The table lists band gap, effective electron mass and effective hole mass for 14 crystals that contain gallium, calculated with r2SCAN in GPAW 26.7.0.

```
crystal	structure	band gap (eV)	electron mass (mₑ)	hole mass (mₑ)
Ga2CdS4	I-4	2.753	0.24	0.536
GaN	zinc blende	2.140	0.16	0.366
AlGa2As3	Pm	1.389	0.09	0.171
Ga3BP4	P-43m	1.349	0.27	0.300
AlGaAg2Te4	I-4	1.170	0.12	0.242
Ga7Te10	R32	1.164	0.75	2.084
Al2GaSb3	Imm2	1.088	0.17	0.162
GaInN2	R-3m	1.038	0.25	0.602
ScAlGaInAs4	Pm	0.996	0.12	0.184
Al3Ga3SbAs5	Cm	0.960	0.12	0.197
GaAg2BiS4	I-42m	0.826	0.61	0.628
Al7Ga2InSb6As4	Pm	0.771	0.10	0.206
AlGa2Sb3	Cm	0.644	0.05	0.106
YGaP2	P-4m2	0.533	0.39	0.712
```

Knowing the effective electron mass of a crystal in this table tells little about its band gap. The band gap ranges from 0.533 eV for YGaP2 up to 2.753 eV for Ga2CdS4.